## Calculated values of net spin moment per atom, density, band gap and mean nearest-neighbour distance for crystals that contain cadmium

For 6 crystals that contain cadmium, we calculated the net spin moment per atom, density, band gap and mean nearest-neighbour distance with PBE, using Quantum ESPRESSO 7.5. The results are given below. Measured band gaps are usually larger than those calculated with PBE. Volumes from PBE are usually slightly larger than measured ones, so the densities are slightly too low.

| crystal | structure | net moment per atom (μB) | density (g/cm³) | band gap (eV) | mean nearest-neighbour distance (Å) |
|---|---|---|---|---|---|
| Al3CdNi12 | P4/mmm | 0.200 | 7.9 | 0.0 | 2.52 |
| CdNiO2 | Fd-3m | 0.500 | 7.4 | 0.0 | 2.20 |
| MnCd2Rh | Heusler | 0.922 | 9.3 | 0.0 | 2.81 |
| MnCdO2 | Pmmm | 0.000 | 6.6 | 0.0 | 2.31 |
| Mg6CdFeO8 | P4/mmm | 0.252 | 4.4 | 0.0 | 2.13 |
| MgCd2CuO4 | Amm2 | 0.126 | 5.6 | 0.0 | 2.04 |

A higher density is, in most cases, accompanied by a larger mean nearest-neighbour distance. CdNiO2 departs from this trend. Its density is higher than that of MnCdO2 (7.4 g/cm³ against 6.6 g/cm³), yet its mean nearest-neighbour distance is smaller (2.20 Å against 2.31 Å). Of the crystals in the table, MnCd2Rh has the largest mean nearest-neighbour distance (2.81 Å) and MgCd2CuO4 the smallest mean nearest-neighbour distance (2.04 Å).